In this exercise we look at 10 crystals that contain germanium. Their Poisson's ratio and maximum zone-centre phonon frequency without LO shift were calculated with PBEsol, using VASP, and are listed in the table.

| crystal | Poisson's ratio | max. phonon at Γ, no LO shift (cm⁻¹) |
|---|---|---|
| GeSn3S4 (R3m) | 0.325 | 214 |
| HfTaGe2 (P4/mmm) | 0.312 | 261 |
| In4GeP2Te (I-42m) | 0.300 | 295 |
| Li2CdGe (Heusler) | 0.302 | 333 |
| Ru4Si3Ge (R3) | 0.296 | 437 |
| Si3Ge (R3m) | 0.223 | 491 |
| Be2GeSnP4 (I-4) | 0.221 | 616 |
| Si2GeSnO8 (Immm) | 0.262 | 878 |
| GeO2 (P4_12_12) | 0.071 | 908 |
| Si2GeC3 (P6_3mc) | 0.175 | 916 |

Of all the crystals listed, GeSn3S4 has the highest Poisson's ratio (0.325) and GeO2 the lowest (0.071). A higher maximum zone-centre phonon frequency without LO shift mostly goes with a lower Poisson's ratio in this table. Compare Li2CdGe with In4GeP2Te. The maximum zone-centre phonon frequency without LO shift of Li2CdGe is higher (333 cm⁻¹ against 295 cm⁻¹), while its Poisson's ratio is higher (0.302 against 0.300). Take GeO2 (maximum zone-centre phonon frequency without LO shift 908 cm⁻¹, Poisson's ratio 0.071) and Si2GeC3 (maximum zone-centre phonon frequency without LO shift 916 cm⁻¹, Poisson's ratio 0.175): nearly the same maximum zone-centre phonon frequency without LO shift, but clearly different Poisson's ratio.